Computed outward shift of the neighbours and density of states near the Fermi level of point defects in crystals that contain titanium

Scope: 10 point defects in crystals that contain titanium. Quantities: outward shift of the neighbours and density of states near the Fermi level. All were calculated with PBE in Quantum ESPRESSO 7.5.

| crystal | crystal structure | defect | mean outward shift of neighbours (Å) | DOS within 0.4 eV of the Fermi level (states/eV per atom) |
|---|---|---|---|---|
| ZrHf2TiN4 | Pmm2 | Hf vacancy (site 1 of 2), cell of 31 atoms | 0.087 | 0.36 |
| TiTa2Nb2C5 | Cm | C vacancy (site 4 of 5), cell of 29 atoms | 0.080 | 0.33 |
| Ti5CN4 | R-3m | N vacancy (site 1 of 2), cell of 39 atoms | 0.062 | 0.40 |
| HfTi2NbN4 | P3m1 | Hf vacancy, cell of 31 atoms | 0.057 | 0.30 |
| Zr3TiN4 | Pm-3m | Zr-on-Ti antisite, cell of 32 atoms | 0.046 | 0.36 |
| Ti4Si3Ge | Cmmm | Ge-on-Si antisite (next to 2 Ge, 2 Si and 8 Ti), cell of 32 atoms | 0.031 | 0.65 |
| Ti2AlN | P6_3/mmc | Al vacancy, cell of 31 atoms | −0.008 | 0.56 |
| TiRu | CsCl type | Ru vacancy, cell of 31 atoms | −0.061 | 0.39 |
| Ti3WSi4 | Pmm2 | W vacancy, cell of 31 atoms | −0.061 | 0.66 |
| Ti3NbSi4 | Pmmm | Nb vacancy, cell of 31 atoms | −0.069 | 0.65 |

The W vacancy in Ti3WSi4 has the highest density of states near the Fermi level in the table, at 0.66 states/eV per atom. The Hf vacancy in HfTi2NbN4 has the lowest, at 0.30 states/eV per atom. The trend is negative. Crystals whose outward shift of the neighbours is larger usually show a lower density of states near the Fermi level. An exception: the Hf vacancy in ZrHf2TiN4 has a larger outward shift of the neighbours than the Hf vacancy in HfTi2NbN4 (0.087 Å, 0.057 Å), but a higher density of states near the Fermi level (0.36 states/eV per atom, 0.30 states/eV per atom). Grouped by whether they contain silicon: mean density of states near the Fermi level is 0.65 states/eV per atom for the 3 that do and 0.39 states/eV per atom for those that do not.